**Results for crystals that contain selenium: elastic constant C13, mean nearest-neighbour distance and shear modulus**

This page gives calculated elastic constant C13, mean nearest-neighbour distance and shear modulus for 19 crystals that contain selenium. The calculations were done in SIESTA at the LDA level.

```
crystal,structure,C13 (GPa),mean nearest-neighbour distance (Å),shear modulus (GPa)
Al4Se3S,P3m1,11.74,2.41,19
Ga2TeSe,P-6m2,14.22,2.49,18
CsLiSe,P4/nmm,17.67,2.91,15
In2SeS,P-6m2,18.30,2.58,18
WSe3,P6/mmm,20.19,2.45,33
LiInSe2,P3m1,20.33,2.49,13
In4TeSeS2,P3m1,22.09,2.63,19
TiTeSe,P3m1,23.00,2.59,29
GeSnSe2S2,P3m1,33.83,2.57,23
BiSbTeSe2,R3m,34.73,2.91,29
BiSbSe3,R3m,35.63,2.87,30
WSeS,P3m1,41.36,2.45,36
ZnHgTeSe,P3m1,41.37,2.56,14
AlGaSe3,R32,47.00,2.51,34
MgCdSe2,P-4m2,48.06,2.57,15
SnTeSe,P3m1,58.02,2.89,13
PtTeSe,P3m1,58.16,2.60,37
CdSe,NiAs type,61.50,2.82,18
MgZn2SeS2,I-4m2,68.30,2.35,24
```

The highest elastic constant C13 in the table belongs to MgZn2SeS2 (68.30 GPa), the lowest elastic constant C13 to Al4Se3S (11.74 GPa). We see no clear connection between the elastic constant C13 and the shear modulus here. SnTeSe and PtTeSe have nearly the same elastic constant C13 (58.02 GPa and 58.16 GPa), but clearly different shear moduli (13 GPa and 37 GPa). Crystals that contain indium (3 of them) have a mean elastic constant C13 of 20.24 GPa, compared with 38.42 GPa for the others.